### Films that contain iridium: density of states near the Fermi level, work function and surface energy

For 8 films that contain iridium, the density of states near the Fermi level, work function and surface energy were calculated with PBEsol, using Quantum ESPRESSO, and the results are collected in the following table.

```
crystal          crystal structure    film  DOS within 0.2 eV of the Fermi level (states/eV per atom)  work function (eV)  surface energy (J/m²)
IrRu3(100)                    Imm2   4.1 Å                                                       1.73                 4.7                   3.63
Ni2Ir3(100)                   C2/m   7.5 Å                                                       1.59                 5.5                   3.03
IrRu(11-20)                WC type   8.1 Å                                                       1.53                 4.8                   3.77
IrRu2(0001)              CdI2 type  13.2 Å                                                       1.17                 5.3                   3.22
Zr2Ir(101)                  I4/mcm  10.6 Å                                                       1.16                 3.8                   1.99
Mn2IrGe(110)                 F-43m   4.1 Å                                                       0.70                 4.4                   1.88
ZrIr2MoSi2(010)             Pmc2_1  21.7 Å                                                       0.62                 3.9                   2.80
IrRuSi4(11-20)                R-3m   7.7 Å                                                       0.48                 4.9                   1.58
```

The surface energy ranges from 1.58 J/m² for IrRuSi4(11-20) to 3.77 J/m² for IrRu(11-20). A tendency can be seen in the table: a higher surface energy mostly comes with a higher density of states near the Fermi level. Compare IrRu(11-20) with IrRu3(100). The surface energy is higher for IrRu(11-20) (3.77 J/m², against 3.63 J/m²), while the density of states near the Fermi level of IrRu(11-20) is lower (1.53 states/eV per atom, against 1.73 states/eV per atom).